Crystals that contain silicon: calculated entropy at 298 K, density and heat capacity at 300 K

The table lists the entropy at 298 K, density and heat capacity at 300 K of 14 crystals that contain silicon, calculated with PBEsol in VASP. No calculation is needed for the mean atomic mass, which is determined by the formula. Whether each of these crystals can actually be made is not settled by such calculations. Some are known only on paper.

| crystal | entropy at 298 K (J/(K·mol of atoms)) | density (g/cm³) | mean atomic mass (u) | isobaric heat capacity at 300 K (J/(K·mol of atoms)) |
|---|---|---|---|---|
| HfPtRuSi2 (I-4m2) | 30.8 | 11.6 | 106 | 22.60 |
| HfRuSi (Pnma) | 29.7 | 11.0 | 103 | 22.94 |
| HfPdSi (half-Heusler) | 30.2 | 9.6 | 104 | 23.19 |
| TaBeSi (P6_3/mmc) | 21.8 | 9.6 | 73 | 19.81 |
| NbPdSi (Pnma) | 27.7 | 8.5 | 76 | 23.07 |
| Ni3Si (Cu3Au type) | 25.2 | 8.2 | 51 | 23.11 |
| YPd2Si2 (I4/mmm) | 30.6 | 7.1 | 72 | 23.47 |
| TiSiN2 (R-3m) | 11.3 | 5.1 | 26 | 16.65 |
| CdSiAs2 (I-42d) | 33.9 | 5.1 | 73 | 22.82 |
| Sr3Ga3Si2GeH3 (R3) | 26.4 | 4.6 | 50 | 19.22 |
| TiSi3O8 (Pmmm) | 10.7 | 4.2 | 22 | 15.64 |
| MgSiO3 (R-3) | 10.9 | 3.8 | 20 | 16.10 |
| Li2Al2SiGe (P-4m2) | 22.4 | 2.7 | 28 | 21.70 |
| LiAlSi (half-Heusler) | 20.2 | 2.0 | 21 | 21.26 |

As a rule, though not always, a higher heat capacity at 300 K comes with a higher entropy at 298 K. Ni3Si does not follow this pattern: its heat capacity at 300 K is higher than that of HfPtRuSi2 (23.11 J/(K·mol of atoms) against 22.60 J/(K·mol of atoms)), yet its entropy at 298 K is lower (25.2 J/(K·mol of atoms) against 30.8 J/(K·mol of atoms)). Among the 3 crystals that contain palladium, the heat capacity at 300 K averages 23.24 J/(K·mol of atoms). Among the remaining crystals it averages 20.17 J/(K·mol of atoms).